## Table of mean nearest-neighbour distance and lattice parameter b for crystals of space group Pnma

Here are 9 crystals of space group Pnma. The columns show mean nearest-neighbour distance and lattice parameter b. These are calculated values. The method is AM05, and the program is SIESTA 5.4.2. The atomic mass column needs no calculation. The formula fixes it.

| crystal | mean nearest-neighbour distance (Å) | mean atomic mass (u) | b (Å) |
|---|---|---|---|
| NiSi | 2.2726 | 43.4 | 3.32 |
| TiTaSi | 2.5641 | 85.6 | 3.42 |
| HfMoSi | 2.5652 | 100.8 | 3.45 |
| HfTaSi | 2.6249 | 129.2 | 3.56 |
| HfPdSi | 2.5473 | 104.3 | 3.84 |
| HfPtSi | 2.5483 | 133.9 | 3.87 |
| SnCl2 | 2.7551 | 63.2 | 4.40 |
| PbCl2 | 2.8893 | 92.7 | 4.56 |
| BaCl2 | 3.1120 | 69.4 | 4.76 |

A larger lattice parameter b mostly goes with a larger mean nearest-neighbour distance. The link is not strict. HfPdSi and TiTaSi break this trend. HfPdSi has the larger lattice parameter b of the two, 3.84 Å against 3.42 Å. Yet its mean nearest-neighbour distance is smaller: 2.5473 Å against 2.5641 Å. HfPtSi and HfMoSi likewise go against the tendency. The lattice parameter b of HfPtSi is 3.87 Å, and that of HfMoSi is 3.45 Å. The larger lattice parameter b belongs to HfPtSi. Even so, HfPtSi has the smaller mean nearest-neighbour distance. Its value is 2.5483 Å, compared with 2.5652 Å for HfMoSi.